Worked example on point defects in crystals that contain titanium: defect formation energy, maximum shift of a host atom and density of states near the Fermi level

We calculated the defect formation energy, maximum shift of a host atom and density of states near the Fermi level for 19 point defects in crystals that contain titanium with PBE in GPAW 26.7.0. The results are given in the table.

<table>
<tr><th>crystal</th><th>crystal structure</th><th>defect</th><th>defect formation energy (eV)</th><th>max. shift of a host atom (Å)</th><th>DOS within 0.4 eV of the Fermi level (states/eV per atom)</th></tr>
<tr><td>Hf2TiC3</td><td>P-3m1</td><td>Ti vacancy, cell of 23 atoms</td><td>8.9</td><td>0.09</td><td>0.289</td></tr>
<tr><td>TiWC</td><td>P3m1</td><td>W interstitial, cell of 28 atoms</td><td>7.5</td><td>0.32</td><td>0.387</td></tr>
<tr><td>TiNbC2</td><td>R-3m</td><td>Nb vacancy, cell of 27 atoms</td><td>6.2</td><td>0.07</td><td>0.281</td></tr>
<tr><td>Ti2AlC</td><td>P6_3/mmc</td><td>Al-on-C antisite, cell of 32 atoms</td><td>6.1</td><td>0.26</td><td>0.490</td></tr>
<tr><td>Zr2TiN3</td><td>P-3m1</td><td>B interstitial, cell of 25 atoms</td><td>4.2</td><td>0.48</td><td>0.367</td></tr>
<tr><td>TiNb3Al2C2</td><td>P3m1</td><td>Nb interstitial, cell of 33 atoms</td><td>3.5</td><td>1.75</td><td>0.426</td></tr>
<tr><td>Hf3TiC4</td><td>R-3m</td><td>B interstitial, cell of 33 atoms</td><td>2.9</td><td>0.46</td><td>0.180</td></tr>
<tr><td>Hf2Ti2P3</td><td>R3</td><td>P interstitial, cell of 29 atoms</td><td>2.9</td><td>0.91</td><td>0.579</td></tr>
<tr><td>Ti5Ge3</td><td>P6_3/mcm</td><td>Ti vacancy (8-fold site), cell of 31 atoms</td><td>2.2</td><td>0.10</td><td>0.811</td></tr>
<tr><td>Ti2SiGe</td><td>Pmmm</td><td>Ti vacancy (site 1 of 2), cell of 31 atoms</td><td>1.9</td><td>0.12</td><td>0.700</td></tr>
<tr><td>TiCoSi2Ge2</td><td>R3m</td><td>Co-on-Ti antisite, cell of 24 atoms</td><td>1.6</td><td>0.12</td><td>0.476</td></tr>
<tr><td>TiBe12</td><td>I4/mmm</td><td>Be vacancy (12-fold site), cell of 25 atoms</td><td>1.6</td><td>0.12</td><td>0.225</td></tr>
<tr><td>HfTi2C3</td><td>P-3m1</td><td>O interstitial, cell of 25 atoms</td><td>1.4</td><td>0.23</td><td>0.180</td></tr>
<tr><td>Ti2SnC</td><td>P6_3/mmc</td><td>H interstitial, cell of 33 atoms</td><td>0.7</td><td>0.13</td><td>0.472</td></tr>
<tr><td>HfTiC2</td><td>R-3m</td><td>H interstitial, cell of 29 atoms</td><td>0.6</td><td>0.10</td><td>0.162</td></tr>
<tr><td>Ti5Te4</td><td>I4/m</td><td>Te-on-Ti antisite (12-fold site), cell of 27 atoms</td><td>0.2</td><td>0.50</td><td>0.877</td></tr>
<tr><td>TiTaRe2</td><td>Heusler</td><td>Ti-on-Ta antisite, cell of 32 atoms</td><td>0.2</td><td>0.02</td><td>0.577</td></tr>
<tr><td>TiAl4</td><td>Immm</td><td>H interstitial, cell of 36 atoms</td><td>0.0</td><td>0.10</td><td>0.624</td></tr>
<tr><td>TiCu</td><td>WC type</td><td>Ti-on-Cu antisite, cell of 36 atoms</td><td>-0.6</td><td>0.17</td><td>1.037</td></tr>
</table>

We found no clear connection between defect formation energy and maximum shift of a host atom among these crystals. We split the table into the 3 crystals that contain aluminium and the others. The mean maximum shift of a host atom was 0.70 Å for the first group and 0.25 Å for the second. Reading down the column, we found the largest maximum shift of a host atom for the Nb interstitial in TiNb3Al2C2 (1.75 Å) and the smallest maximum shift of a host atom for the Ti-on-Ta antisite in TiTaRe2 (0.02 Å). The defect energies were computed for neutral defects, with atoms exchanged with the pure elements.